Exercise: comparing Young's modulus and basal-plane thermal expansion coefficient at 300 K across crystals of space group P6/mmm

The table below lists the Young's modulus and basal-plane thermal expansion coefficient at 300 K of 9 crystals of space group P6/mmm, all calculated with PBEsol in VASP 6.6.1.

```
crystal  Young's modulus (GPa)  basal-plane thermal expansion coefficient at 300 K (×10⁻⁶/K)
LuB2                    415.71                                                           5.1
Ti                      163.71                                                          10.7
InNi                    148.55                                                          11.0
YZn5                    145.24                                                          16.4
YGa2                    141.78                                                          11.6
LaGa2                   135.30                                                          12.7
CaZn5                   115.78                                                          23.7
SrGa2                    82.77                                                          13.9
CaHg2                    53.82                                                          11.8
```

As a rule, a higher Young's modulus tends to come with a smaller basal-plane thermal expansion coefficient at 300 K in this table, though not in every case. Compare YZn5 and CaHg2. YZn5 has the higher Young's modulus, 145.24 GPa against 53.82 GPa. But its basal-plane thermal expansion coefficient at 300 K, 16.4 ×10⁻⁶/K, is larger than the 11.8 ×10⁻⁶/K of CaHg2.